I run G0W0@PBEsol calculations in VASP 6.6.1 for 19 crystals that contain selenium, and the table shows the resulting band gaps. For the structures, I rely on relaxations done with PBE+D3(BJ) before the present calculations. The mean atomic mass is taken from the formula, not from the calculations.

\begin{tabular}{lrr}
\hline
crystal & band gap (eV) & mean atomic mass (u) \\
\hline
Sb2Te2Se (R3m) & 0.190 & 115.54 \\
Bi2Se3 (R-3m) & 0.407 & 130.97 \\
In4TeSe2S (P3m1) & 0.685 & 97.11 \\
Sc2TeSe2 (R3m) & 0.932 & 75.09 \\
InSe (C2/m) & 0.952 & 96.90 \\
Mo2SeS3 (P3m1) & 1.010 & 61.18 \\
In2SeS (P3m1) & 1.018 & 85.17 \\
In2SeS (P-3m1) & 1.154 & 85.17 \\
W2SeS3 (P3m1) & 1.156 & 90.47 \\
NbSe2Br2 (C2/m) & 1.231 & 82.13 \\
Al4TeSe2S (P3m1) & 1.329 & 53.19 \\
Ga3InSe3S (P3m1) & 1.457 & 74.12 \\
GaSe (R3m) & 1.683 & 74.35 \\
Ga2SeS (P6\_3mc) & 2.050 & 62.62 \\
Ga2SeS (P-3m1) & 2.063 & 62.62 \\
Ga4SeS3 (P3m1) & 2.188 & 56.76 \\
ZnSe (zinc blende) & 2.277 & 72.18 \\
ZnSe (P4/nmm) & 2.501 & 72.18 \\
SiSe2 (Ibam) & 2.780 & 62.01 \\
\hline
\end{tabular}

The band gap is largest for SiSe2, at 2.780 eV, and smallest for Sb2Te2Se, at 0.190 eV. The mean atomic mass and the band gap mostly run against each other. A higher mean atomic mass usually comes with a smaller band gap.

Against this tendency, GaSe has a higher mean atomic mass than Mo2SeS3 (74.35 u against 61.18 u) and yet a larger band gap (1.683 eV against 1.010 eV). Mo2SeS3 has a band gap of 1.010 eV and SiSe2 one of 2.780 eV, although their mean atomic mass is almost the same (61.18 u and 62.01 u).